### Computed volume per atom and density for crystals that contain mercury

This entry records the volume per atom and density of 6 crystals that contain mercury. The values came from rev-vdW-DF2 calculations run in VASP. The mean atomic mass was added from the formula and did not come from the calculations.

| crystal | mean atomic mass (u) | volume per atom (Å³) | density (g/cm³) |
|---|---|---|---|
| HgTe (zinc blende) | 164.09 | 35.9 | 7.596 |
| HgSe (zinc blende) | 139.78 | 30.1 | 7.722 |
| HgSe (P3_121) | 139.78 | 24.0 | 9.679 |
| HgS (P3_221) | 116.33 | 24.2 | 7.995 |
| HgS (zinc blende) | 116.33 | 26.4 | 7.314 |
| HgO (P6/mmm) | 108.29 | 20.3 | 8.858 |

A larger volume per atom tended to go with a lower density in this table. Against this tendency, the density of HgTe (7.596 g/cm³) was higher than that of HgS (zinc blende) (7.314 g/cm³), even though HgTe had the larger volume per atom (35.9 Å³ against 26.4 Å³).

Although HgTe had the larger volume per atom, it was the denser of the two. Its atoms were heavier on average, 164.09 u compared with 116.33 u for HgS (zinc blende), and density is mean atomic mass divided by volume per atom. That explained it fully. The largest volume per atom in the table was found for HgTe, at 35.9 Å³. The smallest volume per atom was that of HgO, at 20.3 Å³. The volume per atom increased steadily down the group: HgS (zinc blende) 26.4 Å³, HgSe (zinc blende) 30.1 Å³, HgTe 35.9 Å³.